**Table of density, density of states near the Fermi level and volume per atom: crystals of space group Amm2**

The table lists the density, density of states near the Fermi level and volume per atom of 6 crystals of space group Amm2, calculated with PBEsol in GPAW.

```
crystal,density (g/cm³),DOS within 0.2 eV of the Fermi level (states/eV per atom),volume per atom (Å³)
CdHgTeSe,8.184,0.23,26.357
AgAu2Sn,13.938,0.29,18.481
TaW3Mo2,16.140,0.44,15.850
WMo,14.980,0.54,15.508
ZrWSi3Ge,7.940,0.35,15.055
Ni5AuSn2,11.244,0.60,13.436
```

Ni5AuSn2 has the highest density of states near the Fermi level in the table, 0.60 states/eV per atom, and CdHgTeSe the lowest, 0.23 states/eV per atom. Where the density of states near the Fermi level is higher, the volume per atom tends to be smaller. Compare TaW3Mo2 and ZrWSi3Ge: the density of states near the Fermi level is 0.44 states/eV per atom against 0.35 states/eV per atom, so higher for TaW3Mo2, but the volume per atom of TaW3Mo2, 15.850 Å³, is larger than the 15.055 Å³ of ZrWSi3Ge.